Each row is one of 10 iridium-doped crystals. The gap between filled and empty levels, change in volume per atom and substitution energy come from calculations with r2SCAN. The program was the unnamed code.

| crystal | crystal structure | defect | gap between filled and empty levels (eV) | change in volume (%) | substitution energy (eV) |
|---|---|---|---|---|---|
| Zr2InPd2Sb | I-42d | Ir-doped, cell of 24 atoms | 0.00 | 0.1 | -0.08 |
| CdAs2 | I4_122 | Ir-doped, cell of 24 atoms | 0.00 | -2.7 | 2.18 |
| Al2Ru | Fddd | Ir-doped, cell of 48 atoms | 0.00 | 0.2 | 0.17 |
| Ti2AlPt2P | R3m | Ir-doped, cell of 24 atoms | 0.00 | -0.3 | 0.32 |
| SnS2 | Fd-3m | Ir-doped, cell of 24 atoms | 0.02 | -1.2 | 0.22 |
| InGaZnO4 | R3m | Ir-doped, cell of 28 atoms | 0.33 | 2.0 | 6.01 |
| Ta2O5 | Cmmm | Ir-doped, cell of 28 atoms | 0.50 | -0.6 | 9.10 |
| Si3N4 | P6_3/m | Ir-doped, cell of 42 atoms | 0.75 | 1.5 | 7.81 |
| In2S3 | R-3c | Ir-doped, cell of 30 atoms | 0.79 | -2.5 | 1.09 |
| AlN | wurtzite | Ir-doped, cell of 48 atoms | 1.23 | 1.1 | 7.74 |

Here substitution energy and gap between filled and empty levels mostly rise together. A higher substitution energy usually comes with a larger gap between filled and empty levels. Ir-doped CdAs2 is an exception. Its substitution energy is higher than that of Ir-doped SnS2 (2.18 eV against 0.22 eV). Yet its gap between filled and empty levels is smaller: 0.00 eV against 0.02 eV.

All defects here are neutral. Atoms are exchanged with the pure elements when computing their energies.